### Crystals that contain nitrogen: shear modulus, volume per atom, minimum optical phonon frequency and maximum zone-centre phonon frequency without LO shift

The table lists the shear modulus, volume per atom, minimum optical phonon frequency and maximum zone-centre phonon frequency without LO shift of 10 crystals that contain nitrogen. All values were calculated with PBEsol in the unnamed plane-wave code.

| crystal | structure | shear modulus (GPa) | volume per atom (Å³) | min. optical phonon at Γ (cm⁻¹) | max. phonon at Γ, no LO shift (cm⁻¹) |
|---|---|---|---|---|---|
| SrCu2N2 | P2/m | 53.2 | 13.6 | 75.2 | 696 |
| Hf2GeN4 | I-42d | 75.9 | 12.6 | 78.4 | 777 |
| TaAlCN | P3m1 | 79.9 | 12.4 | 148.4 | 730 |
| Y6ScAlN8 | C2/m | 115.1 | 13.2 | −38.2 | 599 |
| Y3Sc2AlN6 | C2/m | 124.6 | 12.4 | −237.3 | 623 |
| HfMoN | P3m1 | 127.6 | 13.5 | 138.5 | 572 |
| Sc4AlN5 | Immm | 162.6 | 10.6 | 99.8 | 690 |
| Sc3TiN4 | Pm-3m | 184.2 | 10.6 | 235.8 | 570 |
| Ta3MoN4 | P-6m2 | 223.7 | 10.4 | 155.0 | 626 |
| Ta3VN4 | P-6m2 | 253.3 | 10.1 | 106.6 | 644 |

Where the shear modulus is higher, the volume per atom is usually smaller. HfMoN and TaAlCN go against this tendency. The shear modulus of HfMoN is higher, at 127.6 GPa against 79.9 GPa. Yet its volume per atom is larger, at 13.5 Å³ against 12.4 Å³.

In the table, a negative phonon frequency stands for an imaginary frequency. An imaginary frequency means that the structure is not stable in this form. The calculations do not settle whether all of these crystals can be made. Some of them are purely hypothetical.